Density of states near the Fermi level and lattice parameter a for a set of crystals of space group I4/mmm that contain tin

Collected here are the density of states near the Fermi level and lattice parameter a of 6 crystals of space group I4/mmm that contain tin, as obtained from rev-vdW-DF2 calculations in VASP 6.6.1. No calculation is needed for the mean atomic mass, which is given by the formula.

```
crystal   DOS within 0.2 eV of the Fermi level (states/eV per atom)  mean atomic mass (u)  a (Å)
LaNi2Sn2                                                      0.806                  98.7  4.472
Ge2Sn                                                         0.538                  88.0  3.528
PdSn2                                                         0.507                 114.6  3.252
Pt2Sn                                                         0.359                 169.6  3.954
Sn2Te2C                                                       0.385                 100.9  5.063
ZnSn2Se3                                                      0.101                  90.0  4.195
```

No clear relation between density of states near the Fermi level and lattice parameter a appears in this table. Among these crystals, the largest lattice parameter a belongs to Sn2Te2C (5.063 Å) and the smallest lattice parameter a to PdSn2 (3.252 Å).